# Computed lattice parameter a, transverse speed of sound and elastic constant C12 of crystals of the CsCl type

All values in this table were calculated with r2SCAN+rVV10, using VASP 6.6.1. It covers the lattice parameter a, transverse speed of sound and elastic constant C12 of 12 crystals of the CsCl type.

| crystal | a (Å) | transverse speed of sound (km/s) | C12 (GPa) |
|---|---|---|---|
| RbAu | 4.04 | 1.194 | 14.3 |
| AlCo | 2.82 | 4.622 | 135.1 |
| CsAu | 4.21 | 1.117 | 12.9 |
| FeCo | 2.83 | 3.702 | 149.2 |
| MnRh | 3.02 | 3.109 | 147.0 |
| ZrCu | 3.24 | 1.936 | 120.3 |
| AlRu | 2.98 | 3.877 | 164.4 |
| HfRu | 3.22 | 2.836 | 113.5 |
| MgAg | 3.29 | 2.339 | 64.0 |
| MgAu | 3.26 | 1.813 | 86.3 |
| TiRu | 3.06 | 3.779 | 122.9 |
| AlRh | 2.98 | 3.640 | 161.3 |

- AlCo came out with the highest transverse speed of sound, 4.622 km/s. At the other end, CsAu gave 1.117 km/s.
- As a rule, where the lattice parameter a was larger, the transverse speed of sound was lower.
- The trend did not hold for TiRu compared with AlRh. Although TiRu had the larger lattice parameter a (3.06 Å versus 2.98 Å), its transverse speed of sound (3.779 km/s) was higher than that of AlRh (3.640 km/s).